**Crystals with the zinc-blende structure: elastic constant C11 and longitudinal speed of sound**

The table below gives the calculated elastic constant C11 and longitudinal speed of sound of 6 crystals with the zinc-blende structure, obtained with vdW-DF-cx in SIESTA.

\begin{tabular}{lrr}
\hline
crystal & C11 (GPa) & longitudinal speed of sound (km/s) \\
\hline
InAs & 75.87 & 4.0 \\
InP & 89.87 & 4.7 \\
GaAs & 102.68 & 4.8 \\
SnC & 186.47 & 5.8 \\
ZnO & 198.30 & 6.4 \\
SiC & 385.26 & 12.2 \\
\hline
\end{tabular}

Sorted by elastic constant C11, the crystals fall in exactly the same order as when sorted by longitudinal speed of sound. Of these crystals, SiC has the highest longitudinal speed of sound, at 12.2 km/s, whilst InAs has the lowest longitudinal speed of sound, at 4.0 km/s.